**Calculated values for bromine-doped crystals, distance to the site's neighbours and change in volume per atom**

Using PET-OMAD-S in UPET 0.3.1, we computed the distance to the site's neighbours and change in volume per atom of 13 bromine-doped crystals. The table summarizes what came out.

```
crystal   crystal structure                                                             defect  mean distance to neighbours (Å)  change in volume (%)
GeTe                    R3m                                         Br-doped, cell of 32 atoms                           3.0476                 -0.13
PbS2                 I4/mcm                                         Br-doped, cell of 24 atoms                           2.8873                  2.56
Ta4SeS                 P4mm                                         Br-doped, cell of 24 atoms                           2.8291                  3.92
InTe                 I4/mcm  Br-doped, +1% biaxial strain in the (001) plane, cell of 32 atoms                           2.7787                  0.30
PtTe2             CdI2 type                                         Br-doped, cell of 27 atoms                           2.7781                 -0.23
Be2Cd3S5                R3m                                         Br-doped, cell of 30 atoms                           2.7718                  1.31
TiWCS                 P-6m2                                         Br-doped, cell of 32 atoms                           2.7412                  1.88
CdZnS2                 P3m1                                         Br-doped, cell of 36 atoms                           2.7402                  1.99
Nb2PC              P6_3/mmc                                         Br-doped, cell of 32 atoms                           2.6924                  1.45
Zn2TeSe                P3m1                                         Br-doped, cell of 36 atoms                           2.6896                 -0.13
ZnS             zinc blende                                         Br-doped, cell of 32 atoms                           2.6137                  1.96
Pt3Bi2S2              I2_13                                         Br-doped, cell of 28 atoms                           2.5541                  1.28
V5S4                   I4/m                                         Br-doped, cell of 27 atoms                           2.5388                  1.29
```

In this table, distance to the site's neighbours and change in volume per atom show no clear relation to each other. The change in volume per atom spans a range from -0.23 % for Br-doped PtTe2 up to 3.92 % for Br-doped Ta4SeS. Group the rows into the 4 crystals that contain tellurium and the rest. The first group has a mean change in volume per atom of -0.05 %, the second a mean of 1.96 %.